For each of 6 films that contain oxygen, the mean nearest-neighbour distance and surface energy were calculated using rigid-ion Morse as implemented in LAMMPS 22 Jul 2025, and the results are collected in the following table.

```
crystal         crystal structure    film  mean nearest-neighbour distance (Å)  surface energy (J/m²)
MgZn3O4(11-20)               P3m1   6.4 Å                                 1.93                    1.3
Al2O3(11-20)                 R-3c   9.5 Å                                 1.78                    3.0
MgZnO2(100)                  Cmmm   7.8 Å                                 1.89                    2.9
Mg3Zn2O5(100)                C2/m   4.3 Å                                 1.92                    2.9
SrO(110)                rock salt   9.0 Å                                 2.53                    1.1
ZrO2(100)                    C2/m  12.6 Å                                 2.04                    1.5
```

The mean nearest-neighbour distance ranges from 1.78 Å for Al2O3(11-20) to 2.53 Å for SrO(110). Crystals with a higher surface energy generally have a smaller mean nearest-neighbour distance, although the trend is not without exceptions. The trend does not hold for ZrO2(100) and MgZn3O4(11-20). The surface energy is higher for ZrO2(100) (1.5 J/m²) than for MgZn3O4(11-20) (1.3 J/m²), but the mean nearest-neighbour distance of ZrO2(100), 2.04 Å, is larger than the 1.93 Å of MgZn3O4(11-20).